**Worked example: density of states near the Fermi level, work function and mean nearest-neighbour distance of films that contain titanium**

Below you will find 11 films that contain titanium, together with their density of states near the Fermi level, work function and mean nearest-neighbour distance. These numbers were calculated using the unnamed code and PBEsol.

```
crystal,crystal structure,film,DOS within 0.2 eV of the Fermi level (states/eV per atom),work function (eV),mean nearest-neighbour distance (Å)
Ti2N(110),rutile,6.9 Å,0.909,3.6,2.0192
TiAlO3(11-20),R3c,5.0 Å,0.285,3.7,1.8437
Ti2VCN2(11-20),P3m1,5.9 Å,0.547,3.8,1.9631
TiNbB2(010),Amm2,9.8 Å,0.635,3.9,2.0513
ZrTi2N3(10-10),P-3m1,10.6 Å,0.470,4.0,2.0404
Hf3TiC4(110),P4/mmm,9.1 Å,0.176,4.1,2.1997
HfTiSi3Ge(100),C2,6.4 Å,0.575,4.2,2.5771
MgTi(110),CsCl type,7.1 Å,1.717,4.2,2.7913
TiWC2(11-20),–,"8 Å, Ti at the surface",0.510,4.2,2.0768
Hf2TiC3(010),Cmmm,13.5 Å,0.160,4.3,2.2074
Ti3Au(111),Cu3Au type,9.3 Å,1.620,4.3,2.8050
```

The largest mean nearest-neighbour distance in this table is that of Ti3Au(111), 2.8050 Å, while the smallest is that of TiAlO3(11-20), 1.8437 Å. In most cases, a crystal whose mean nearest-neighbour distance is larger also has a larger work function. Compared with Hf2TiC3(010), MgTi(110) has the larger mean nearest-neighbour distance (2.7913 Å against 2.2074 Å), yet its work function of 4.2 eV is smaller than the 4.3 eV of Hf2TiC3(010).